This table reports calculated band gaps for 8 crystals that contain sodium. The calculations used revPBE in Quantum ESPRESSO. Before these calculations, all structures were relaxed with r2SCAN. The column for mean atomic mass is derived from the formula and does not depend on the calculations.

```
crystal    structure  band gap (eV)  mean atomic mass (u)
NaLaHf2O6       Amm2          3.849                    61
NaLaZr2O6       Amm2          3.479                    44
Na3SbO4        I-43m          2.463                    32
NaLaTi2O6      Fm-3m          1.897                    35
Na2PbO2         C2/c          2.008                    57
NaLaHf2O6      Fm-3m          2.584                    61
Na2CO3          C2/m          4.543                    18
NaLaZr2O6      Fm-3m          2.401                    44
```

In this set, band gap and mean atomic mass do not appear to be related in any clear way. The band gap ranges from 1.897 eV for NaLaTi2O6 to 4.543 eV for Na2CO3.